Films with (111) faces: calculated surface energy and work function

Here are the surface energy and work function I calculated for 18 films with (111) faces, using PBEsol as implemented in GPAW 26.7.0.

```
crystal,crystal structure,film,surface energy (J/m²),work function (eV)
Rh(111),fcc,19.7 Å,2.37,5.3
FeCo3(111),Cu3Au type,4.0 Å,2.56,5.0
Co3Pt(111),Cu3Au type,4.2 Å,2.17,5.2
Mg3Bi(111),Cu3Au type,13.2 Å,0.51,3.7
LiCd(111),Fd-3m,3.8 Å,1.05,3.6
LaSn3(111),Cu3Au type,5.5 Å,0.68,3.6
Mg3Pd(111),Cu3Au type,9.6 Å,0.91,4.1
Pd(111),fcc,15.7 Å,1.66,5.4
IrSn2(111),fluorite,11.0 Å,0.90,4.5
Ag(111),fcc,14.0 Å,0.99,4.6
FePd3(111),Cu3Au type,8.8 Å,1.74,5.1
Ni(111),fcc,6.0 Å,2.31,5.2
TiPd3(111),Cu3Au type,8.9 Å,1.89,5.1
SrBi3(111),Cu3Au type,8.6 Å,0.45,3.7
TiZn3(111),Cu3Au type,8.9 Å,1.62,4.1
CoSi2(111),fluorite,6.2 Å,1.64,5.2
Al3Rh(111),Cu3Au type,11.1 Å,0.81,4.4
TaCo3(111),Cu3Au type,8.3 Å,3.11,5.0
```

With a surface energy of 1.62 J/m², TiZn3(111) is almost level with CoSi2(111) at 1.64 J/m², but the work function is 4.1 eV for TiZn3(111) and 5.2 eV for CoSi2(111). The surface energy and the work function broadly go together here, so that a higher surface energy usually comes with a larger work function. TaCo3(111) and Pd(111) go against the trend. With a surface energy of 3.11 J/m², TaCo3(111) lies above Pd(111) at 1.66 J/m², while its work function is smaller, at 5.0 eV against 5.4 eV. FeCo3(111) and CoSi2(111) go against it too, since FeCo3(111) has the higher surface energy (2.56 J/m² against 1.64 J/m²) and yet its work function is smaller than that of CoSi2(111) (5.0 eV against 5.2 eV). The mean work function is 5.1 eV for the 4 crystals that contain cobalt and 4.5 eV for all the others.